Work function, surface energy and mean nearest-neighbour distance of films with (110) faces that contain molybdenum

For 13 films with (110) faces that contain molybdenum, the table gives work function, surface energy and mean nearest-neighbour distance as calculated with r2SCAN in the unnamed plane-wave code.

\begin{tabular}{lrrrrr}
\hline
crystal & crystal structure & film & work function (eV) & surface energy (J/m²) & mean nearest-neighbour distance (Å) \\
\hline
W4Mo3(110) & I4/mmm & 8.9 Å & 4.782 & 3.3 & 2.6666 \\
Ru2Mo(110) & C2/m & 5.2 Å & 4.531 & 3.1 & 2.4564 \\
Mo(110) & bcc & 6.6 Å & 4.714 & 3.1 & 2.6612 \\
Nb2Mo3(110) & C2/m & 12.7 Å & 3.995 & 3.1 & 2.6780 \\
Ta5W4Mo(110) & P4/mmm & 9.1 Å & 4.812 & 3.0 & 2.7388 \\
Ta4WMo5(110) & P4/mmm & 9.0 Å & 4.591 & 3.0 & 2.7066 \\
Ta3WMo2(110) & P4/mmm & 9.0 Å & 4.725 & 2.9 & 2.7293 \\
TaMoN(110) & P4/nmm & 6.5 Å & 3.781 & 2.6 & 2.1488 \\
TiNb2Mo3(110) & P4/mmm & 9.0 Å & 4.522 & 2.5 & 2.6812 \\
MoSi2(110) & I4/mmm & 6.8 Å & 4.171 & 2.3 & 2.5471 \\
MoB4(110) & Immm & 7.6 Å & 5.064 & 2.1 & 1.8224 \\
WMoN2(110) & Pmm2 & 9.1 Å & 3.822 & 1.8 & 2.0945 \\
MoAs2(110) & C2/m & 9.1 Å & 4.771 & 1.1 & 2.5309 \\
\hline
\end{tabular}

At 5.064 eV, the work function of MoB4(110) is the largest in the table. At 3.781 eV, that of TaMoN(110) is the smallest. No clear link between mean nearest-neighbour distance and work function appears in these data.